Crystals of three elements: density and volume per atom

Calculations with PET-MAD-S 1.6+D3(BJ) in UPET 0.3.1 gave the density and volume per atom of the 13 crystals of three elements listed here. The mean atomic mass listed for each crystal followed from its formula and was not computed.

```
crystal               density (g/cm³)  mean atomic mass (u)  volume per atom (Å³)
AlBN2 (P3m1)                    3.356                  16.5                   8.1
Si3GeC4 (Cm)                    4.001                  25.6                  10.6
InB2N3 (P3m1)                   5.669                  29.7                   8.7
NaScS2 (R-3m)                   2.786                  33.0                  19.7
AlInO3 (R3c)                    6.250                  38.0                  10.1
LaNbO4 (I4_1/a)                 5.864                  49.3                  14.0
Sr2SO (R-3m)                    4.294                  55.8                  21.6
Ga3AsP2 (Imm2)                  4.621                  57.7                  20.7
MoTeS (P6_3mc)                  6.705                  85.2                  21.1
GaCuTe2 (I-42d)                 5.994                  97.1                  26.9
ZrHfSe4 (C2/m)                  6.414                  97.6                  25.3
MoTeSe (C2/m)                   7.234                 100.8                  23.1
YPtBi (half-Heusler)           11.094                 164.3                  24.6
```

The largest volume per atom was calculated for GaCuTe2, at 26.9 Å³, and the smallest volume per atom for AlBN2, at 8.1 Å³. The crystals with the higher mean atomic mass generally also had the larger volume per atom. An exception was MoTeSe: its mean atomic mass of 100.8 u was higher than the 97.1 u of GaCuTe2, yet its volume per atom, 23.1 Å³, was smaller than that of GaCuTe2, 26.9 Å³. Averaged over the 3 crystals that contain tellurium, the volume per atom was 23.7 Å³, and over the rest 16.3 Å³.